For 10 crystals of space group R3 we calculated the effective hole mass and minimum direct gap with PBEsol, using CP2K, and collected the results in the table below. The structures used here are not relaxed with the same method. They were relaxed earlier with PBE. The mean atomic mass in the table is not a result of the calculations. It follows directly from the formula.

\begin{tabular}{lrrr}
\hline
crystal & hole mass (mₑ) & minimum direct gap (eV) & mean atomic mass (u) \\
\hline
BaHfAl2O6 & 1.2 & 4.21 & 46.6 \\
KLiTaNbO6 & 1.5 & 2.56 & 41.6 \\
LiNb2HO6 & 1.8 & 3.22 & 29.0 \\
LiTa2HO6 & 1.8 & 3.62 & 46.6 \\
Li2TaNbO6 & 1.9 & 3.53 & 38.4 \\
Li2TiMoO6 & 2.1 & 2.77 & 25.4 \\
MgZnSn2O6 & 2.1 & 1.80 & 42.3 \\
Mg2SiGeO6 & 2.1 & 4.37 & 24.5 \\
MgZnSi2O6 & 2.4 & 4.26 & 24.2 \\
LiV2HO6 & 2.5 & 2.42 & 20.6 \\
\hline
\end{tabular}

The minimum direct gap ranges from 1.80 eV for MgZnSn2O6 to 4.37 eV for Mg2SiGeO6. Knowing the effective hole mass of a crystal in this table tells you little about its minimum direct gap.